**Young's modulus and volume per atom of crystals that contain antimony**

The table below gives the Young's modulus and volume per atom of 13 crystals that contain antimony, calculated with PBE+D3(BJ) in CP2K 2026.2. The column for mean atomic mass needs no calculation, since the formula determines it.

```
crystal      structure  Young's modulus (GPa)  volume per atom (Å³)  mean atomic mass (u)
Cd2SbCl            R3m                     12                  33.2                  95.5
Sb2Te3            R-3m                     65                  32.0                 125.3
BiSb         rock salt                     73                  31.8                 165.4
BiSb3Te4Se2         Cm                     59                  30.9                 124.3
Al4BiSb3          Pmm2                     73                  29.9                  85.3
Al2GaSb3          P3m1                     77                  29.3                  81.5
Al2GaSb3         I-4m2                     76                  29.2                  81.5
In3SbP2           Imm2                     68                  28.7                  88.0
In4SbP3          I-42m                     71                  27.9                  84.2
BiSbSe3           C2/m                     65                  27.4                 113.5
Al4SbAs2P           Pm                    100                  23.6                  51.3
InBSbN            P3m1                    117                  17.5                  65.3
LiSbO2            R-3m                     75                  12.7                  40.2
```

In most cases, a crystal whose mean atomic mass is higher has a lower Young's modulus. Compare BiSb with Cd2SbCl: the mean atomic mass is 165.4 u for BiSb and 95.5 u for Cd2SbCl, so BiSb has the higher mean atomic mass. Its Young's modulus, however, is higher, 73 GPa against 12 GPa. At 117 GPa, the Young's modulus of InBSbN is the highest in the set. At the other end is Cd2SbCl, with 12 GPa.

Not all of these crystals have necessarily been made. Calculations like these cannot tell, and some exist only on paper.